Calculations with LDA in GPAW 26.7.0 give the densities of states near the Fermi level shown here. The set holds 11 crystals that contain cadmium. Each crystal structure was first relaxed with rev-vdW-DF2, then used in these calculations. One column is different. The mean atomic mass comes from the formula, not from the calculations.

\begin{tabular}{lrrr}
\hline
crystal & structure & mean atomic mass (u) & DOS within 0.2 eV of the Fermi level (states/eV per atom) \\
\hline
CdSiSbCl & P3m1 & 74.4 & 0.51 \\
CdCu2PbSe4 & P4mm & 95.3 & 0.46 \\
CdPbSbCl & P3m1 & 119.2 & 0.36 \\
CdCu3S4 & P4mm & 53.9 & 0.35 \\
Cd4TeSe3 & P4/mmm & 101.8 & 0.34 \\
CdSiNCl & P3m1 & 47.5 & 0.29 \\
Cd3SnTe2Se2 & P4mm & 108.6 & 0.27 \\
CdPbPCl & P3m1 & 96.5 & 0.24 \\
CdPbAsCl & P3m1 & 107.5 & 0.24 \\
CdSnTeSe & R3m & 109.4 & 0.18 \\
Cd4TeSeS2 & Pmm2 & 90.0 & 0.17 \\
\hline
\end{tabular}

CdSiSbCl has the highest density of states near the Fermi level in the table, at 0.51 states/eV per atom. Cd4TeSeS2 has the lowest density of states near the Fermi level, at 0.17 states/eV per atom. No clear link between mean atomic mass and density of states near the Fermi level appears here. A mean density of states near the Fermi level of 0.24 states/eV per atom holds for the 4 crystals that contain tellurium. The remaining crystals average 0.35 states/eV per atom.